The following table holds calculated values. It gives the density of states near the Fermi level and change in volume per atom for 8 point defects in crystals that contain ruthenium. The calculations used LDA in VASP.

```
crystal   crystal structure                                              defect  DOS within 0.4 eV of the Fermi level (states/eV per atom)  change in volume (%)
Al6NiRu               P-6m2                          Ag-doped, cell of 32 atoms                                                        0.3                 1.405
IrRu3O8                P2/m                                             12.5% N                                                        0.6                 0.276
Ir3RuO8                C2/m                                             6.25% N                                                        0.4                 0.030
AlRu              CsCl type                          Hg-doped, cell of 32 atoms                                                        0.7                 1.727
NiRu                   R-3m  12.5% Pt, −0.8% biaxial strain in the (0001) plane                                                        1.3                 1.803
NbRu3            Cu3Au type                                            16.7% Co                                                        1.1                -2.863
Ru2B3              P6_3/mmc                                             16.7% C                                                        0.5                -0.087
Al8Cu3Ru               C222                          Li-doped, cell of 36 atoms                                                        0.4                 0.525
```

In this table, the change in volume per atom and the density of states near the Fermi level show no clear relation.